We report the mean nearest-neighbour distance and density of 13 crystals that contain germanium. The values were obtained from r2SCAN+rVV10 calculations in the unnamed code.

| crystal | structure | mean nearest-neighbour distance (Å) | density (g/cm³) |
|---|---|---|---|
| ScGeSbTe4 | R3m | 2.89 | 5.907 |
| Ga2GeTe4 | R-3m | 2.78 | 6.337 |
| GeSb2Se4 | R3m | 2.77 | 5.784 |
| MnGeTe3 | R-3 | 2.60 | 5.963 |
| Ge4Se3S | Pm | 2.50 | 5.021 |
| Si5GeSn2 | P3m1 | 2.42 | 3.954 |
| Si5Ge7Sn2 | Imm2 | 2.42 | 4.568 |
| Si2Ge | P3m1 | 2.37 | 3.430 |
| Co3Si4Ge | R3 | 2.35 | 6.282 |
| GePb4C3 | R3m | 2.34 | 9.091 |
| Sr2GeSnF8 | P4mm | 2.20 | 4.870 |
| MgHfGe2O5 | P3m1 | 2.01 | 5.263 |
| Cd2SiGeO6 | R3 | 1.89 | 6.521 |

Of all crystals listed, GePb4C3 has the highest density (9.091 g/cm³), while Si2Ge has the lowest density (3.430 g/cm³). The mean nearest-neighbour distance does not follow the density in any clear way here.